Table of ionisation energy, minimum direct gap and electron affinity for single layers

The following table summarises ionisation energy, minimum direct gap and electron affinity for 11 single layers. The values were computed in GPAW 26.7.0 at the PW91 level. Prior to these calculations, the structures had been relaxed with PBEsol.

```
crystal     ionisation energy (eV)  minimum direct gap (eV)  electron affinity (eV)
GeSnBi4Se8                   5.417                      0.9                     5.0
GeSnBi4S8                    5.865                      0.9                     5.3
BiSb3Te6                     5.070                      0.9                     4.3
BiSb3Se6                     5.520                      0.9                     4.9
TaReSe2S2                    5.471                      1.4                     4.2
AgBiCl4                      6.051                      1.5                     4.5
InI                          4.682                      2.1                     2.6
InBr                         4.933                      2.4                     2.6
InCl                         5.175                      2.8                     2.4
SnSO4                        7.749                      4.5                     3.3
CaMg2Br6                     7.427                      4.7                     2.7
```

On the whole, the electron affinity is smaller where the minimum direct gap is larger, although the tendency is not strict. One departure from this is found for SnSO4 compared with InI. The minimum direct gap is larger for SnSO4 (4.5 eV against 2.1 eV), but the electron affinity is larger (3.3 eV against 2.6 eV). A mean minimum direct gap of 1.0 eV is obtained for the 5 crystals that contain bismuth, compared with 3.0 eV for the rest.